Log entry: maximum atomic spin moment and density of states near the Fermi level of crystals that contain selenium

Table of maximum atomic spin moment and density of states near the Fermi level for 9 crystals that contain selenium. The calculations were done in SIESTA with vdW-DF-C09. The crystal structures were relaxed beforehand with PBE+D3(BJ). The column for mean atomic mass is just taken from the formula, no calculation involved.

```
crystal	mean atomic mass (u)	max. spin moment of an atom (μB)	DOS within 0.2 eV of the Fermi level (states/eV per atom)
NbReSe2S2 (P3m1)	83.53	0.002	0.8
TaReSe2S2 (P3m1)	98.20	0.133	0.7
TaReSeS3 (P3m1)	90.39	0.095	0.7
V2SeS3 (P3m1)	46.17	0.784	0.5
ReWSeS3 (P3m1)	90.87	0.283	0.5
VAlTe2Se2 (Pm)	81.84	1.223	0.5
ZrVSe2S2 (Pm)	60.70	1.145	0.5
VSn2Se6 (P-3m1)	84.69	1.453	0.4
MnAlGaSe4 (R3m)	66.79	4.301	0.2
```

Roughly speaking, maximum atomic spin moment runs against density of states near the Fermi level: a higher density of states near the Fermi level mostly goes with a smaller maximum atomic spin moment. If we group the 6 crystals that contain sulfur on their own, their maximum atomic spin moment averages 0.407 μB. The others average 2.326 μB.

Calculations of this kind don't show whether all of these crystals can be made, and some exist only on paper.